### Results on band gaps for crystals that contain bismuth

The table below lists the band gaps of 18 crystals that contain bismuth, as calculated with PBE in VASP 6.6.1. Prior to these calculations, the crystal structures had been relaxed with PBEsol. Unlike the other columns, the mean atomic mass was not calculated but derived from the formula.

```
crystal             mean atomic mass (u)  band gap (eV)
CdBi2 (I4_122)                     176.8           0.00
AuBiTe4 (P2/m)                     152.7           0.00
BiTe3 (R3m)                        147.9           0.00
AgBiTeSe (R3m)                     130.9           0.57
ScBi (rock salt)                   127.0           0.00
NaAg2BiTe4 (I-42m)                 119.8           0.00
Cd6BiAs3 (R-3m)                    110.8           0.00
Bi4PClO4 (C2/m)                     96.6           0.34
TaBiO4 (Cmmm)                       75.7           1.74
TaBi2SbO8 (Cm)                      70.7           2.71
BiFeO3 (C2/m)                       62.6           0.00
ScFeBi2O6 (R3)                      61.5           0.88
ScBiO3 (R3m)                        60.4           2.87
LaAl2BiO6 (I-42m)                   49.8           2.61
Li2BiSbO6 (R3)                      44.1           1.81
Li2NbBiO6 (R3)                      41.2           1.61
Li2BiAsO6 (R3)                      39.4           1.77
Li2BiPO6 (R3)                       35.0           1.57
```

In the series Li2BiPO6 1.57 eV, Li2BiAsO6 1.77 eV, Li2BiSbO6 1.81 eV, only one element changes, moving down a single group of the periodic table, and the band gap rises at each step. A higher mean atomic mass is, for the most part, accompanied by a smaller band gap. TaBi2SbO8 and Li2BiPO6 form an exception: the higher mean atomic mass belongs to TaBi2SbO8 (70.7 u, compared with 35.0 u), whereas its band gap (2.71 eV) is larger than that of Li2BiPO6 (1.57 eV). Although the mean atomic mass of ScFeBi2O6 (61.5 u) is close to that of ScBiO3 (60.4 u), their band gaps differ markedly, at 0.88 eV and 2.87 eV.